## Minimum direct gap and volume per atom of crystals of two elements

Using VASP with HSE06, we computed the minimum direct gap and volume per atom of 17 crystals of two elements. The table summarizes the results. The mean atomic mass is not a calculated result but follows from the formula.

```
crystal,structure,minimum direct gap (eV),mean atomic mass (u),volume per atom (Å³)
Au2S,Pn-3m,3.009,142.0,24.87
CdTe,zinc blende,1.505,120.0,35.33
InSb,wurtzite,0.334,118.3,35.04
GeTe,R3m,1.011,100.1,27.41
CaTe,zinc blende,3.877,83.8,44.69
BeTe,zinc blende,4.488,68.3,22.29
Rb2O,antifluorite,3.297,62.3,26.04
WO3,P6/mmm,2.506,58.0,14.86
WO3,P4/nmm,1.730,58.0,13.89
In2O3,R-3c,2.797,55.5,12.74
Nb2O5,C2/m,4.509,38.0,13.85
K2S3,Cmc2_1,2.557,34.9,28.03
SiO2,P2_1,7.419,20.0,15.59
SiO2,P1,7.570,20.0,17.13
SiO2,rutile,7.781,20.0,7.75
SiO2,C2/m,8.167,20.0,8.12
Mg2C3,Pnnm,3.546,16.9,12.52
```

On the whole, entries whose minimum direct gap is larger show a lower mean atomic mass. Despite a minimum direct gap of 4.488 eV, larger than the 2.557 eV of K2S3, BeTe has a mean atomic mass of 68.3 u, which is higher than the 34.9 u of K2S3. Mean minimum direct gap: 7.734 eV for the 4 crystals that contain silicon, 2.705 eV for the others. Of all entries, SiO2 (C2/m) has the largest minimum direct gap, at 8.167 eV, and InSb the smallest, at 0.334 eV.